Density, entropy at 298 K and Debye temperature for a set of crystals that contain magnesium

For 9 crystals that contain magnesium, the table gives density, entropy at 298 K and Debye temperature. The values come from PBEsol calculations run in VASP.

```
crystal,density (g/cm³),entropy at 298 K (J/(K·mol of atoms)),elastic Debye temperature (K)
KMgH3 (cubic perovskite),1.76,14.45,616.8
MgCdC2O6 (R-3),4.14,16.18,528.0
LiMg (WC type),1.24,28.63,330.6
K4Mg4SbP3 (I4mm),2.46,33.34,305.6
Mg3ZnSe4 (Cm),3.74,34.46,240.7
Mg6BiAs3 (Cm),4.23,34.84,255.4
LuMg3Sc2 (P-3m1),4.00,35.03,302.8
Ba2Mg4SbAs3 (Cm),4.31,35.82,296.3
BaMg2SbAs (C2/m),4.39,36.94,279.2
```

On the whole, entropy at 298 K follows density: where the density is higher, the entropy at 298 K tends to be higher. The trend does not hold for MgCdC2O6 and K4Mg4SbP3. Although the density of MgCdC2O6 is higher (4.14 g/cm³ versus 2.46 g/cm³), its entropy at 298 K is lower (16.18 J/(K·mol of atoms) versus 33.34 J/(K·mol of atoms)).

A mean density of 4.31 g/cm³ holds for the 3 crystals that contain arsenic, against 2.89 g/cm³ for the rest. At the top of the range in density stands BaMg2SbAs with 4.39 g/cm³. At the bottom stands LiMg with 1.24 g/cm³.